The band gaps given here for 9 crystals that contain cadmium are calculated values (PBEsol+D3, PySCF 2.15.1). Prior to these calculations, the crystal structures were relaxed with PBE. Unlike the other columns, the mean atomic mass was derived from the formula.

```
crystal          structure  band gap (eV)  mean atomic mass (u)
CdHg3Te4             P-43m           0.00                   153
HgCdTe2              P-4m2           0.00                   142
CdTe           zinc blende           0.45                   120
CdHg3Sb4S8Cl4           Pm           1.06                    80
CdHgSb2S4Cl2        Pmn2_1           1.31                    76
CdS               wurtzite           0.95                    72
CdS            zinc blende           0.87                    72
Cd3HgSb4S8Cl4           Pm           1.35                    71
CdSbS2Cl              Pnma           1.51                    67
```

The mean band gap is 1.18 eV over the 6 entries that contain sulfur and 0.15 eV over all other entries. With some exceptions, the crystals with a higher mean atomic mass are those with a smaller band gap. Compared with CdS (zinc blende), CdHg3Sb4S8Cl4 has a higher mean atomic mass (80 u against 72 u) and nevertheless a larger band gap (1.06 eV against 0.87 eV).

It cannot be concluded from these calculations that all of the crystals can be made. Some have not been realized outside computation.